Computed mean nearest-neighbour distance and density for crystals that contain zinc

Calculations with PET-OMat-S+D3(BJ) in UPET 0.3.1 supply the mean nearest-neighbour distance and density of 9 crystals that contain zinc, which the following table sets side by side. We take the mean atomic mass straight from each formula rather than from the calculations.

| crystal | structure | mean nearest-neighbour distance (Å) | mean atomic mass (u) | density (g/cm³) |
|---|---|---|---|---|
| MgZnO2 | Cm | 1.975 | 30 | 4.206 |
| MgZn3O4 | Pmm2 | 1.980 | 36 | 4.893 |
| Zn3CdO4 | Pmm2 | 2.014 | 47 | 5.899 |
| ZnSn3O4 | I4mm | 2.101 | 61 | 5.896 |
| ZnAl2Se4 | spinel | 2.477 | 62 | 4.915 |
| ZnCd6S7 | I-4m2 | 2.498 | 69 | 4.707 |
| Mg5Zn3Te2Se6 | P1 | 2.516 | 65 | 4.148 |
| Zn3Cd8HgSe10S2 | P1 | 2.527 | 90 | 5.596 |
| ZnHgTeSe | P3m1 | 2.604 | 118 | 6.823 |

Crystals with a larger mean nearest-neighbour distance mostly have a higher mean atomic mass as well. The trend does not hold for Mg5Zn3Te2Se6 and ZnCd6S7. The mean nearest-neighbour distance of Mg5Zn3Te2Se6 (2.516 Å) exceeds that of ZnCd6S7 (2.498 Å), while the mean atomic mass of Mg5Zn3Te2Se6 (65 u) is lower than the 69 u of ZnCd6S7.